### Values of volume per atom and Fermi velocity for crystals that contain carbon

This table covers 8 crystals that contain carbon. For each crystal it gives volume per atom and Fermi velocity, as calculated with HSE06 in the unnamed plane-wave code.

| crystal | structure | volume per atom (Å³) | mean Fermi velocity (×10⁵ m/s) |
|---|---|---|---|
| Y2C | R-3m | 23.1 | 2.236 |
| Hg2C | antifluorite | 17.8 | 6.016 |
| TaNbCN | R3m | 10.9 | 9.805 |
| ZrTaCN | R3m | 11.5 | 8.706 |
| Nb2GaC | R3m | 14.2 | 5.727 |
| ZrNbCN | R3m | 11.5 | 7.590 |
| HfTaCN | R3m | 11.4 | 8.822 |
| Zr2C | R-3m | 17.2 | 5.013 |

Of the crystals in the table, Y2C has the largest volume per atom, at 23.1 Å³. The smallest volume per atom belongs to TaNbCN, at 10.9 Å³. In most pairs of crystals, the one with the larger volume per atom has the lower Fermi velocity. One exception is Hg2C. Its volume per atom of 17.8 Å³ exceeds the 14.2 Å³ of Nb2GaC. Its Fermi velocity, 6.016 ×10⁵ m/s, is nevertheless higher than the 5.727 ×10⁵ m/s of Nb2GaC. The 4 crystals that contain nitrogen have a mean volume per atom of 11.3 Å³. For the others the mean is 18.1 Å³.